The table below lists the ionisation energy and minimum direct gap of 17 films with (100) faces. I calculate all values with PBEsol in GPAW. The structures come from an earlier relaxation with r2SCAN, not with the method used here.

| crystal | crystal structure | film | ionisation energy (eV) | minimum direct gap (eV) |
|---|---|---|---|---|
| RbKS3(100) | Cmc2_1 | 14.7 Å | 4.55 | 1.288 |
| Cd2TeSe(100) | P4/nmm | 4.2 Å | 4.78 | 0.727 |
| Ga2InAs2P(100) | Imm2 | 6.1 Å | 5.14 | 0.871 |
| Mg5Te3Se2(100) | C2/m | 13.7 Å | 5.29 | 1.176 |
| AlGa2P3(100) | C2 | 11.6 Å | 5.39 | 1.198 |
| Cd3TeSeS(100) | Imm2 | 4.4 Å | 5.40 | 1.813 |
| PbHBrO(100) | Pnma | 3.6 Å | 5.66 | 2.914 |
| ZrHfS4(100) | I-4m2 | 7.6 Å | 5.77 | 1.200 |
| Cd3Se2S(100) | Imm2 | 4.3 Å | 5.85 | 2.154 |
| Cd3SeS2(100) | Imm2 | 4.2 Å | 5.94 | 2.215 |
| Zn2CdS3(100) | Cmc2_1 | 17.8 Å | 6.23 | 1.958 |
| ZrHfTi2O8(100) | Imm2 | 10.1 Å | 7.12 | 1.768 |
| SnSiO4(100) | P-42_1m | 9.1 Å | 7.15 | 1.874 |
| Ga2O3(100) | C2/m | 6.0 Å | 7.20 | 2.173 |
| CaSO4(100) | Cmcm | 10.5 Å | 7.35 | 5.721 |
| CdSeO4(100) | Pmn2_1 | 13.1 Å | 7.74 | 2.349 |
| SiO2(100) | rutile | 10.5 Å | 8.40 | 4.668 |

The minimum direct gap and the ionisation energy mostly go together. A larger minimum direct gap usually comes with a higher ionisation energy. PbHBrO(100) and SnSiO4(100) go against this: PbHBrO(100) has the larger minimum direct gap (2.914 eV against 1.874 eV), yet its ionisation energy is lower, 5.66 eV against 7.15 eV. RbKS3(100) and Mg5Te3Se2(100) break the trend too: RbKS3(100) has the larger minimum direct gap (1.288 eV against 1.176 eV), yet its ionisation energy of 4.55 eV is lower than the 5.29 eV of Mg5Te3Se2(100). Of all the crystals here, CaSO4(100) comes out with the largest minimum direct gap (5.721 eV), while Cd2TeSe(100) has the smallest (0.727 eV).